# Computed volume per atom and density across crystals that contain arsenic

Calculations with PET-OMat-S in UPET give the volume per atom and density of 7 crystals that contain arsenic, collected in the table below. The mean atomic mass is not a result of the calculations. It follows directly from the chemical formula.

\begin{tabular}{lrrrr}
\hline
crystal & structure & volume per atom (Å³) & mean atomic mass (u) & density (g/cm³) \\
\hline
Ni4SbAs2P & Pmm2 & 14.790 & 67 & 7.5 \\
Ga3AsN4 & P3m1 & 12.869 & 43 & 5.5 \\
AlGaIn2As2P2 & Pm & 24.919 & 67 & 4.5 \\
GaAlAs2 & P2/m & 24.383 & 62 & 4.2 \\
Al3GaBiAs3 & R3m & 25.878 & 73 & 4.7 \\
AsF3 & Fm-3m & 10.045 & 33 & 5.5 \\
RbNaGeAs2 & Ima2 & 33.134 & 66 & 3.3 \\
\hline
\end{tabular}

Looking at volume per atom alone, RbNaGeAs2 leads with 33.134 Å³, and AsF3 trails with 10.045 Å³. Where the density is higher, the volume per atom is mostly smaller. Al3GaBiAs3 and GaAlAs2 go against this tendency. Al3GaBiAs3 has the higher density (4.7 g/cm³ against 4.2 g/cm³), yet its volume per atom is larger than that of GaAlAs2: 25.878 Å³ compared with 24.383 Å³. Although Al3GaBiAs3 has the larger volume per atom, it is the denser of the two, because its atoms are heavier on average: 73 u against 62 u for GaAlAs2. Split the table in two. The 3 crystals that contain aluminium average 25.060 Å³ in volume per atom, the remainder 17.709 Å³.